Crystals that contain oxygen, with calculated mean nearest-neighbour distance and band gap

The table listed the mean nearest-neighbour distance and band gap of 13 crystals that contain oxygen, calculated with PBE in VASP.

```
crystal     structure  mean nearest-neighbour distance (Å)  band gap (eV)
LiTi4TlO8       F-43m                                2.067           0.00
HfV3O8          P-4m2                                1.916           0.00
MgSO4             I-4                                1.559           5.54
CeO2           rutile                                2.269           1.91
Mn2SeSO8         Amm2                                1.666           0.81
LiCuOs2O6         R32                                1.934           0.00
WMoO6            Cmm2                                1.784           1.16
Nb2VSbO10          Pm                                1.873           0.77
KAsO2            R-3m                                2.361           0.52
Ce2ZrO6        I4/mmm                                2.299           1.91
Ba2Sc2CuO6     I4/mmm                                2.071           0.00
Ti2As2O          Cmcm                                2.100           0.00
BaMgTi2O6        Amm2                                1.954           2.82
```

The mean nearest-neighbour distance ranged from 1.559 Å for MgSO4 to 2.361 Å for KAsO2. The mean nearest-neighbour distance and the band gap showed no evident connection among these crystals. Although the mean nearest-neighbour distance of LiCuOs2O6 (1.934 Å) was close to that of BaMgTi2O6 (1.954 Å), the band gap differed markedly between them, 0.00 eV against 2.82 eV.

Measured band gaps are usually larger than those obtained with PBE, and the values recorded here were read with this in mind.